Using UPET 0.3.1 with PET-OMAD-S, the substitution energy and distance to the site's neighbours of 18 point defects in crystals that contain gallium were calculated, and they are listed in the following table.

| crystal | crystal structure | defect | substitution energy (eV) | mean distance to neighbours (Å) |
|---|---|---|---|---|
| AlGa2N3 | R3 | Si-doped, cell of 48 atoms | −1.31 | 1.7904 |
| Ga4InN5 | R3m | Si-doped, cell of 30 atoms | −1.09 | 1.8049 |
| GaN | zinc blende | Ge-doped, cell of 32 atoms | 0.59 | 1.8892 |
| Al2Ga4P5N | C2 | Zn-doped, cell of 36 atoms | 1.40 | 2.0686 |
| Ga3AlAs4 | P-43m | B-doped, cell of 32 atoms | 1.37 | 2.1433 |
| GaAlP2 | P-4m2 | Si-doped, cell of 32 atoms | 0.35 | 2.2824 |
| Ga2CuAsSe2 | I-4m2 | Ge-doped, cell of 54 atoms | 0.67 | 2.3783 |
| Ga2InP3 | Cm | As-doped, −3.6% biaxial strain in the (11-20) plane, cell of 24 atoms | 0.16 | 2.4715 |
| Al2Ga2BiAs3 | Pm | S-doped, cell of 32 atoms | −0.36 | 2.5200 |
| GaInCu2Se4 | I-4 | Mg-doped, cell of 32 atoms | −1.33 | 2.5707 |
| Ga2SbAs | P3m1 | Se-doped, cell of 36 atoms | −0.14 | 2.6058 |
| AlGa2In3As6 | P3m1 | Sn-doped, cell of 36 atoms | 1.53 | 2.6535 |
| AlGaIn2Sb4 | P3m1 | Mg-doped, −2.4% biaxial strain in the (0001) plane, cell of 32 atoms | −0.07 | 2.7279 |
| AlGa3Sb4 | P-43m | Sn-doped, cell of 32 atoms | 0.34 | 2.8040 |
| Ti10Ga6C | P-31m | Ge-doped, cell of 51 atoms | −0.80 | 2.8044 |
| Ga3InSb4 | R3m | Sn-doped, cell of 32 atoms | 0.36 | 2.8215 |
| LiGaAg2 | Heusler | Hg-doped, cell of 32 atoms | 0.31 | 2.8238 |
| BaGa2 | P4/nmm | Sn-doped, cell of 24 atoms | −0.26 | 2.8782 |

No clear connection between the substitution energy and the distance to the site's neighbours can be seen in this table.